The table covers 16 antimony vacancies. For each one it lists the outward shift of the neighbours, maximum shift of a host atom and maximum gap near the Fermi level, as calculated in CP2K with LDA.

```
crystal,crystal structure,defect,mean outward shift of neighbours (Å),max. shift of a host atom (Å),max. gap near the Fermi level (eV)
Sb2Te2Se,R-3m,"Sb vacancy, cell of 34 atoms",0.018,0.10,0.200
BiSbSe3,–,"Sb vacancy, sheet, cell of 34 atoms",0.016,0.16,0.814
GeBiSb3Te7,P3m1,"Sb vacancy (site 2 of 3), cell of 35 atoms",-0.031,0.17,0.306
SnBiSbTe4,R3m,"Sb vacancy, cell of 27 atoms",-0.005,0.19,0.377
ScGe2SbTe5,P3m1,"Sb vacancy, cell of 35 atoms",-0.097,0.20,0.473
Ge2Sb2Te5,P-3m1,"Sb vacancy, cell of 35 atoms",-0.032,0.24,0.381
BiSbTeSe2,–,"Sb vacancy, sheet, cell of 19 atoms",-0.043,0.27,0.662
AlSb,zinc blende,"Sb vacancy, cell of 31 atoms",-0.324,0.32,0.547
GeSb2Te2Se2,R3m,"Sb vacancy (next to 3 Se and 3 Te), cell of 27 atoms",-0.005,0.32,0.264
GeBiSbTe4,R3m,"Sb vacancy, cell of 27 atoms",-0.029,0.37,0.281
GeSb2Te4,R3m,"Sb vacancy (site 2 of 2), cell of 27 atoms",-0.041,0.37,0.274
BiSbTe2S,Cm,"Sb vacancy (next to 1 S and 5 Te), cell of 29 atoms",0.002,0.46,0.251
TiCdSb2S6,R3,"Sb vacancy (site 1 of 2), cell of 29 atoms",-0.085,0.70,0.338
Al2Ga3Sb4As,Imm2,"Sb vacancy (site 1 of 4), cell of 49 atoms",-0.240,0.71,0.458
CdSbSe3,–,"Sb vacancy, sheet, cell of 29 atoms",-0.611,1.33,0.467
Al3In4Sb7,Cm,"Sb vacancy (site 3 of 7), cell of 41 atoms",-0.654,2.85,0.204
```

The largest maximum shift of a host atom in the table belongs to the Sb vacancy in Al3In4Sb7, at 2.85 Å, and the smallest to the Sb vacancy in Sb2Te2Se, at 0.10 Å. Compare maximum shift of a host atom and outward shift of the neighbours and you find that the larger the maximum shift of a host atom, the smaller the outward shift of the neighbours, in most but not all cases. The tendency does not hold everywhere. Take the Sb vacancy in BiSbTe2S and the Sb vacancy in ScGe2SbTe5: the Sb vacancy in BiSbTe2S has the larger maximum shift of a host atom, 0.46 Å against 0.20 Å, but its outward shift of the neighbours of 0.002 Å is larger than the -0.097 Å of the Sb vacancy in ScGe2SbTe5.